## Computed distance to the site's neighbours and maximum gap near the Fermi level of point defects in crystals that contain silicon

For 6 point defects in crystals that contain silicon we compute the distance to the site's neighbours and maximum gap near the Fermi level with r2SCAN in VASP. The table gives the values.

```
crystal	crystal structure	defect	mean distance to neighbours (Å)	max. gap near the Fermi level (eV)
Si3N4	I-43d	12.5% O	1.8101	3.8
SiO2	rutile	6.25% H	1.8429	4.3
SiGe5C6	P31m	6.67% Al	2.0002	0.7
Si4SnC5	P3m1	8.33% Ga	2.0416	1.7
Si7Sn	Amm2	Al-doped, cell of 32 atoms	2.4117	0.2
Si7Ge	R3m	Al-doped, cell of 32 atoms	2.4199	0.4
```

- Crystals with a larger distance to the site's neighbours mostly have a smaller maximum gap near the Fermi level.
- A comparison of SiO2 with 6.25% H and Si3N4 with 12.5% O runs against this tendency. SiO2 with 6.25% H has the larger distance to the site's neighbours of the two (1.8429 Å against 1.8101 Å), while its maximum gap near the Fermi level (4.3 eV) is larger than that of Si3N4 with 12.5% O (3.8 eV).
- The largest value of the distance to the site's neighbours belongs to Al-doped Si7Ge (2.4199 Å) and the smallest to Si3N4 with 12.5% O (1.8101 Å).